The table below lists the distance to the site's neighbours and change in volume per atom of 7 point defects in crystals that contain indium. All values were calculated with SevenNet-l3i5+D3(BJ) in SevenNet 0.13.0.

```json
[
  {"crystal": "Li2ScInO4", "crystal structure": "I-4m2", "defect": "Zn-doped, cell of 32 atoms", "mean distance to neighbours (Å)": 2.1604, "change in volume (%)": 0.71},
  {"crystal": "AlIn2N3", "crystal structure": "P3m1", "defect": "Si-doped, cell of 24 atoms", "mean distance to neighbours (Å)": 1.8471, "change in volume (%)": -0.62},
  {"crystal": "Al2In5P7", "crystal structure": "R3m", "defect": "Ga-doped, cell of 42 atoms", "mean distance to neighbours (Å)": 2.4391, "change in volume (%)": 0.04},
  {"crystal": "InSe", "crystal structure": "P-6m2", "defect": "6.25% Re", "mean distance to neighbours (Å)": 2.4550, "change in volume (%)": -1.10},
  {"crystal": "AlInO3", "crystal structure": "P6_3/mmc", "defect": "Mg-doped, cell of 30 atoms", "mean distance to neighbours (Å)": 2.0533, "change in volume (%)": 2.36},
  {"crystal": "GaIn7Sb7As", "crystal structure": "Cm", "defect": "Sn-doped, cell of 32 atoms", "mean distance to neighbours (Å)": 2.8072, "change in volume (%)": 0.15},
  {"crystal": "In2TeSe", "crystal structure": "R3m", "defect": "Bi-doped, cell of 28 atoms", "mean distance to neighbours (Å)": 2.9208, "change in volume (%)": 1.14}
]
```

Of all crystals in the table, Bi-doped In2TeSe has the largest distance to the site's neighbours, 2.9208 Å, while Si-doped AlIn2N3 has the smallest distance to the site's neighbours, 1.8471 Å. The distance to the site's neighbours does not follow the change in volume per atom in any clear way for the crystals listed here. The table can be split into the 3 crystals that contain aluminium and the rest. The mean distance to the site's neighbours is 2.1132 Å for the first group and 2.5858 Å for the second.